For 10 crystals of space group P1 we calculated the band gaps with r2SCAN, running the unnamed code, and the results are summarised below. Before the calculations, the structures were relaxed using PBE. The mean atomic mass is not a calculated result but follows from the formula.

| crystal | mean atomic mass (u) | band gap (eV) |
|---|---|---|
| Fe4NiPd3Pt4 | 115.1 | 0.000 |
| Fe2NiPdPt2 | 111.2 | 0.000 |
| AlGa4In7As12 | 83.7 | 0.173 |
| CrW4MoN6 | 80.6 | 0.000 |
| ZrHfCN | 73.9 | 0.000 |
| Nb4AsP3 | 67.4 | 0.000 |
| Ti2TaVO8 | 38.0 | 0.279 |
| ScAlGa6O12 | 34.1 | 3.140 |
| MgZnSi2P3N | 31.6 | 1.770 |
| Al3Ga2CuO8 | 29.4 | 0.570 |

The mean atomic mass generally runs against the band gap: where one is larger, the other is usually lower. Not every pair fits. AlGa4In7As12 has a band gap of 0.173 eV and Nb4AsP3 one of 0.000 eV, yet the mean atomic mass of AlGa4In7As12 (83.7 u) is higher than that of Nb4AsP3 (67.4 u).